Change in volume per atom and substitution energy of zinc-doped crystals that contain nitrogen

The change in volume per atom and substitution energy given here for 11 zinc-doped crystals that contain nitrogen are results of PBEsol calculations carried out with the unnamed plane-wave code.

| crystal | crystal structure | defect | change in volume (%) | substitution energy (eV) |
|---|---|---|---|---|
| CdCN2 | R-3m | Zn-doped, cell of 32 atoms | -2.6 | -0.18 |
| AlGa3In2N6 | P3m1 | Zn-doped, cell of 48 atoms | -1.4 | 0.55 |
| Ge3N4 | P6_3/m | Zn-doped, cell of 42 atoms | 1.1 | 3.43 |
| Al2GaInN4 | P-42m | Zn-doped, +1% biaxial strain in the (001) plane, cell of 32 atoms | 0.5 | 2.42 |
| MoN | P6_3mc | Zn-doped, cell of 48 atoms | -0.1 | 1.96 |
| GaAlN2 | Cm | Zn-doped, cell of 36 atoms | 0.2 | 2.62 |
| Al3InN4 | P3m1 | Zn-doped, cell of 32 atoms | 0.8 | 4.14 |
| AlIn3N4 | Pm | Zn-doped, cell of 32 atoms | 0.8 | 3.94 |
| InB2N3 | P3m1 | Zn-doped, cell of 48 atoms | -2.2 | -2.08 |
| NbN | NiAs type | Zn-doped, cell of 36 atoms | -0.2 | 3.41 |
| AlBN2 | Pmc2_1 | Zn-doped, cell of 64 atoms | 2.0 | 3.55 |

Crystals with a larger change in volume per atom tend to have a higher substitution energy as well. Zn-doped Al2GaInN4 does not follow this tendency. Compared with Zn-doped NbN, it has the larger change in volume per atom (0.5 % against -0.2 %), but the lower substitution energy (2.42 eV against 3.41 eV). Zn-doped AlBN2 and Zn-doped Al3InN4 also run counter to the tendency, since for Zn-doped AlBN2 a larger change in volume per atom (2.0 % vs. 0.8 % for Zn-doped Al3InN4) is accompanied by a lower substitution energy (3.55 eV vs. 4.14 eV for Zn-doped Al3InN4). Zn-doped Al3InN4 has the highest substitution energy of the table, 4.14 eV, and Zn-doped InB2N3 the lowest, -2.08 eV. The defects are neutral, and their energies refer to atoms exchanged with the pure elements.